**Minimum direct gaps of crystals that contain sulfur**

This table gives calculated minimum direct gaps for 13 crystals that contain sulfur. The calculations used AM05 and were run in Quantum ESPRESSO. The crystal structures were relaxed beforehand with PBE. The mean atomic mass comes straight from the formula, not from the calculations.

\begin{tabular}{lrr}
\hline
crystal & mean atomic mass (u) & minimum direct gap (eV) \\
\hline
CdSO4 (Pmn2\_1) & 35 & 3.1 \\
TaSbS5 (Pm) & 66 & 0.4 \\
Pb4TeSe2S (R3m) & 143 & 0.5 \\
Zn2SeS (P-4m2) & 60 & 1.4 \\
NaLiSO4 (P6\_3) & 18 & 5.1 \\
CsLiSO4 (P6\_3) & 34 & 5.5 \\
ZnSO4 (F-43m) & 27 & 4.3 \\
Cd2SeS (P-4m2) & 84 & 0.7 \\
Zn4CdS5 (I-4m2) & 53 & 1.6 \\
LiAgSO4 (P6\_3) & 30 & 2.7 \\
RbLiSO4 (P6\_3) & 27 & 5.5 \\
HgSO4 (F-43m) & 49 & 1.6 \\
MgZn2CdS4 (P3m1) & 49 & 1.6 \\
\hline
\end{tabular}

Crystals with a higher mean atomic mass tend to have a smaller minimum direct gap. CsLiSO4 and ZnSO4 are an exception. CsLiSO4 has a higher mean atomic mass than ZnSO4 (34 u and 27 u), but a larger minimum direct gap (5.5 eV and 4.3 eV). The mean minimum direct gap is 4.7 eV among the 4 crystals that contain lithium and 1.7 eV among the others.

These calculations do not show whether all of these crystals can be made. Some of them exist only on paper.